Films that contain gallium: calculated density of states near the Fermi level, mean nearest-neighbour distance and work function

I calculated density of states near the Fermi level, mean nearest-neighbour distance and work function for 6 films that contain gallium with PBE, using GPAW 26.7.0. The results are collected in the table below.

```
crystal,crystal structure,film,DOS within 0.2 eV of the Fermi level (states/eV per atom),mean nearest-neighbour distance (Å),work function (eV)
MnGa(101),P4/mmm,6.5 Å,0.7,2.631,4.54
Ga2Ni3Sn2(001),C2/m,4.9 Å,0.7,2.473,4.30
Ti2AlGa(110),Pmmm,6.9 Å,1.2,2.768,4.29
Ga2SnPb(100),–,"11 Å, Pb at the surface",0.6,3.051,3.91
Li6Ga2InCd(11-20),–,"9 Å, Cd at the surface",0.4,2.729,3.68
HfGa(11-20),WC type,10.9 Å,0.8,2.873,3.24
```

The largest value of work function in this set, 4.54 eV, is that of MnGa(101). The smallest, 3.24 eV, is that of HfGa(11-20). Sorting by mean nearest-neighbour distance shows a tendency: the crystals with a larger mean nearest-neighbour distance mostly have a smaller work function. MnGa(101) and Ga2Ni3Sn2(001) are an exception. MnGa(101) has the larger mean nearest-neighbour distance (2.631 Å against 2.473 Å). Yet its work function is larger, at 4.54 eV against 4.30 eV.